# Maximum shift of a host atom, gap between filled and empty levels and outward shift of the neighbours for a set of point defects in crystals that contain oxygen

The following table collects the calculated maximum shift of a host atom, gap between filled and empty levels and outward shift of the neighbours of 9 point defects in crystals that contain oxygen. The calculations were carried out in VASP at the PBEsol level.

```
crystal    crystal structure                                      defect  max. shift of a host atom (Å)  gap between filled and empty levels (eV)  mean outward shift of neighbours (Å)
TiMnO3                   R-3         Ti-on-Mn antisite, cell of 40 atoms                            0.1                                       0.0                                  -0.1
Sr2VGaO6               Fm-3m                Sr vacancy, cell of 39 atoms                            0.1                                       0.0                                   0.0
LiTaO3                   R3c         Ta-on-Li antisite, cell of 40 atoms                            0.2                                       0.1                                   0.0
Hf2SiGeO8              I-4m2  O vacancy (next to 1 Si), cell of 35 atoms                            0.2                                       2.6                                  -0.2
HfSi2SnO8              I-4m2   O vacancy (2-fold site), cell of 35 atoms                            0.3                                       1.1                                  -0.3
Li6SbAsO8                 P2  O vacancy (next to 1 As), cell of 31 atoms                            0.4                                       2.7                                  -0.1
ScBiSO2                P-6m2                Sc vacancy, cell of 29 atoms                            0.5                                       0.0                                   0.4
LaGaO3                  R-3c         La-on-Ga antisite, cell of 30 atoms                            0.7                                       3.7                                   0.2
SiO2                P4_32_12                 O vacancy, cell of 23 atoms                            0.8                                       5.6                                  -0.3
```

A larger maximum shift of a host atom goes, as a rule, with a larger gap between filled and empty levels. The tendency does not hold for the Sc vacancy in ScBiSO2 and the O vacancy in Hf2SiGeO8. With a maximum shift of a host atom of 0.5 Å, the Sc vacancy in ScBiSO2 exceeds the O vacancy in Hf2SiGeO8 (0.2 Å), but the gap between filled and empty levels of the Sc vacancy in ScBiSO2, 0.0 eV, is smaller than that of the O vacancy in Hf2SiGeO8, 2.6 eV.